Calculated values of density of states near the Fermi level and work function are given below for 9 films with (0001) faces that contain titanium. All were obtained with PBE using VASP 6.6.1. The crystal structures were relaxed beforehand with PBEsol.

| crystal | crystal structure | film | DOS within 0.2 eV of the Fermi level (states/eV per atom) | work function (eV) |
|---|---|---|---|---|
| TiTa2(0001) | P-3m1 | 14.1 Å | 1.667 | 3.846 |
| Ti3S4(0001) | P6_3/m | 8.4 Å | 0.772 | 4.462 |
| Ti9Ga2In(0001) | – | 7 Å, Ga at the surface | 1.424 | 4.221 |
| Ti9InSn2(0001) | – | 7 Å, Sn at the surface | 1.268 | 4.209 |
| Ti3In(0001) | – | 7 Å, In at the surface | 2.225 | 4.182 |
| ZrTi3(0001) | P6_3/mmc | 9.4 Å | 1.605 | 4.332 |
| Ti3Sn(0001) | P6_3/mmc | 4.7 Å | 1.997 | 4.251 |
| Ti2O3(0001) | R-3c | 4.6 Å | 0.634 | 3.283 |
| Ti(0001) | P6/mmm | 12.1 Å | 0.971 | 3.326 |

The highest density of states near the Fermi level in the table is found for Ti3In(0001) (2.225 states/eV per atom), the lowest for Ti2O3(0001) (0.634 states/eV per atom). For these crystals, the work function cannot be judged from the density of states near the Fermi level, as no clear trend is seen.